The following table gives calculated values for the band gap and density of 8 crystals that contain caesium. The calculations were carried out in the unnamed code with r2SCAN.

| crystal | band gap (eV) | density (g/cm³) |
|---|---|---|
| CsH (rock salt) | 2.7 | 3.426 |
| CsSnCl3 (cubic perovskite) | 1.0 | 3.428 |
| CsTi2PC (P4mm) | 0.0 | 3.664 |
| CsAuCl3 (I4/mmm) | 0.8 | 4.739 |
| Cs2InAuBr6 (Fm-3m) | 0.0 | 5.196 |
| CsAuBr3 (I4/mmm) | 0.7 | 5.406 |
| CsAuI3 (I4/mmm) | 0.8 | 5.506 |
| CsWSbO6 (Imma) | 3.2 | 6.478 |

The series CsAuCl3 0.8 eV, CsAuBr3 0.7 eV, CsAuI3 0.8 eV is instructive. Only one element changes, moving down a group of the periodic table, but the band gap does not change in one direction throughout. If we compare band gap and density, no consistent pattern emerges in this set. The 4 crystals that contain gold have a mean band gap of 0.6 eV, while the others have a mean of 1.7 eV.